# Calculated maximum gap near the Fermi level and maximum atomic spin moment for point defects in crystals that contain niobium

For 6 point defects in crystals that contain niobium, the maximum gap near the Fermi level and maximum atomic spin moment were calculated with PBEsol using ABINIT 10.8.3. The values are given below.

| crystal | crystal structure | defect | max. gap near the Fermi level (eV) | max. spin moment of an atom (μB) |
|---|---|---|---|---|
| NbPO5 | P4/nmm | Hf-doped, cell of 28 atoms | 3.00 | 0.29 |
| Li2TaNbO6 | R3 | Ta-on-Li antisite (site 2 of 2), cell of 40 atoms | 2.64 | 0.46 |
| LiNbF6 | R-3 | 16.7% O | 3.29 | 0.67 |
| LiNbO3 | R3c | Li vacancy, cell of 39 atoms | 3.25 | 0.09 |
| TaNbO5 | Pmc2_1 | N-doped, cell of 28 atoms | 1.14 | 0.58 |
| ScNbPb2O6 | Amm2 | 16.7% N | 1.92 | 0.35 |

No clear relation between maximum gap near the Fermi level and maximum atomic spin moment is seen in this table.